### Volume per atom and lattice parameter c for crystals with the wurtzite structure

Below are volume per atom and lattice parameter c for 11 crystals with the wurtzite structure. The values were computed with SCAN+rVV10, using VASP 6.6.1. Unlike the other values, the mean atomic mass is not computed. It is derived from the formula.

| crystal | mean atomic mass (u) | volume per atom (Å³) | c (Å) |
|---|---|---|---|
| AsS | 53.49 | 23.46 | 5.0589 |
| GaN | 41.87 | 11.35 | 5.1726 |
| ZnO | 40.69 | 11.74 | 5.1951 |
| MnO | 35.47 | 13.43 | 5.3528 |
| CdO | 64.20 | 16.25 | 5.7104 |
| HgS | 116.33 | 25.48 | 6.7943 |
| CdSe | 95.69 | 28.41 | 7.0494 |
| InAs | 94.87 | 27.98 | 7.0570 |
| HgSe | 139.78 | 28.88 | 7.0953 |
| HgTe | 164.09 | 33.83 | 7.5053 |
| CdTe | 120.00 | 34.41 | 7.5877 |

Of the crystals listed, CdTe has the largest lattice parameter c and AsS the smallest. As a tendency, lattice parameter c is larger in crystals whose volume per atom is larger. Compare AsS and ZnO: volume per atom 23.46 Å³ against 11.74 Å³, lattice parameter c 5.0589 Å against 5.1951 Å. Here the larger volume per atom comes with a lattice parameter c that is smaller. With only one element changing down its group, the lattice parameter c grows at each step (HgS 6.7943 Å, HgSe 7.0953 Å, HgTe 7.5053 Å). The mean lattice parameter c is 5.4194 Å among the 3 crystals that contain oxygen and 6.6651 Å among the others.